Table of band gap and volume per atom for crystals that contain oxygen

For 14 crystals that contain oxygen, the table gives the band gap and volume per atom as we calculate them with PBEsol, using the unnamed plane-wave code.

```
crystal            band gap (eV)  volume per atom (Å³)
Hg2O (Pn-3m)               0.000                 22.47
TaIrO4 (Pmn2_1)            0.000                 11.19
Mg3Zn2CuO6 (P3m1)          0.000                 11.72
ZnCd2O3 (P-3m1)            0.000                 11.78
W2Te3O3 (Cmm2)             0.000                 29.43
W2MoO9 (P-3m1)             0.317                 13.67
Nb4Cu2O11 (C2/m)           0.517                 13.68
W3SeO12 (Pmm2)             0.739                 13.36
AlBi3O6 (Imm2)             1.240                 14.36
HfTiSn2O6 (Pmm2)           1.454                 13.35
CaMgCdO3 (C2/m)            1.700                 14.07
CaO2 (C2/c)                3.101                 12.10
KNa2AsO4 (I-42m)           3.634                 14.99
LiGaO2 (R-3m)              4.013                  8.84
```

LiGaO2 gives the smallest volume per atom we find in this table, 8.84 Å³, while W2Te3O3 gives the largest volume per atom, 29.43 Å³. For these crystals, the volume per atom tells us little about the band gap: the two show no clear relation. We split the table into the 3 crystals that contain tungsten and the others. The mean volume per atom is 18.82 Å³ for the first group and 13.50 Å³ for the second.